Crystals that contain silicon: calculated minimum direct gaps

This table collects LAK results for the minimum direct gaps of 13 crystals that contain silicon. I performed the calculations with VASP 6.6.1. The geometries come from an earlier relaxation with PBEsol, not from the method used for the properties. The mean atomic mass in the table is not a result of the calculations but follows directly from each formula.

| crystal | structure | minimum direct gap (eV) | mean atomic mass (u) |
|---|---|---|---|
| SiO2 | P3_121 | 6.6 | 20.0 |
| SiO2 | P4_12_12 | 5.9 | 20.0 |
| SiO2 | fluorite | 2.9 | 20.0 |
| Si3N4 | I-43d | 5.3 | 20.0 |
| SiC | R3m | 3.8 | 20.0 |
| MgSiO3 | Cm | 2.5 | 20.1 |
| ZnSiO3 | Cm | 1.8 | 28.3 |
| Si3Ge | Fmm2 | 0.9 | 39.2 |
| Si3Ge | R3m | 1.9 | 39.2 |
| SiGeSn2O6 | R3 | 3.3 | 43.4 |
| HfSiO4 | Fmmm | 4.5 | 45.1 |
| Si3Sn | Fmm2 | 0.8 | 50.7 |
| SiGe3 | P-4m2 | 1.2 | 61.5 |

In general, the mean atomic mass is lower where the minimum direct gap is larger, although the trend is not strict. An exception: HfSiO4 has a larger minimum direct gap than MgSiO3 (4.5 eV against 2.5 eV), yet its mean atomic mass of 45.1 u is higher than the 20.1 u of MgSiO3. The 4 crystals that contain germanium have a mean minimum direct gap of 1.8 eV, against 3.8 eV for the rest. The minimum direct gap ranges from 0.8 eV for Si3Sn to 6.6 eV for SiO2 (P3_121).